Films with (110) faces that contain sulfur, work function and density of states near the Fermi level

Calculated work function and density of states near the Fermi level of 8 films with (110) faces that contain sulfur are given below. Method: PBEsol. Program: VASP.

| crystal | crystal structure | film | work function (eV) | DOS within 0.2 eV of the Fermi level (states/eV per atom) |
|---|---|---|---|---|
| EuS(110) | rock salt | 12.1 Å | 2.57 | 1.57 |
| Ta4SeS(110) | P4mm | 4.7 Å | 4.08 | 0.85 |
| ZrTiS2(110) | P4mm | 7.4 Å | 3.23 | 0.75 |
| La2Sc3S5(110) | – | 9 Å, La at the surface | 2.60 | 0.73 |
| NbS2(110) | rutile | 8.5 Å | 5.23 | 0.68 |
| ScS(110) | rock salt | 14.6 Å | 3.13 | 0.57 |
| LuSc2S3(110) | – | 11 Å, Lu at the surface | 3.10 | 0.52 |
| Sc3Pb2S5(110) | – | 9 Å, Pb at the surface | 3.09 | 0.40 |

No clear connection between density of states near the Fermi level and work function is apparent here. Of the crystals listed, 4 contain scandium. Their mean work function is 2.98 eV, against 3.78 eV for the others.